The table lists the volume per atom, density of states near the Fermi level and Fermi velocity of 9 crystals that contain carbon, calculated with PBEsol in GPAW.

| crystal | structure | volume per atom (Å³) | DOS within 0.2 eV of the Fermi level (states/eV per atom) | mean Fermi velocity (×10⁵ m/s) |
|---|---|---|---|---|
| Nb2SiC | R-3m | 13.9 | 0.67 | 4.9 |
| ZrSiSnC | Pmm2 | 18.1 | 0.66 | 3.5 |
| Ta2AlC | R-3m | 14.4 | 0.65 | 4.1 |
| HfTaC | R3m | 14.8 | 0.61 | 4.2 |
| MoSnPbC | Pmm2 | 20.9 | 0.59 | 3.8 |
| Nb2C | P-3m1 | 13.8 | 0.48 | 2.9 |
| ZrHfCO | P4/mmm | 12.0 | 0.35 | 7.7 |
| TiNbC2 | R-3m | 10.5 | 0.31 | 6.2 |
| Ti2CN | P4/mmm | 9.6 | 0.31 | 6.1 |

MoSnPbC tops the table in volume per atom with 20.9 Å³, while Ti2CN is at the bottom with 9.6 Å³. Where the density of states near the Fermi level is higher, the volume per atom is usually larger too. Nb2SiC goes against this: its density of states near the Fermi level is higher than that of MoSnPbC (0.67 states/eV per atom against 0.59 states/eV per atom), yet its volume per atom is smaller (13.9 Å³ against 20.9 Å³).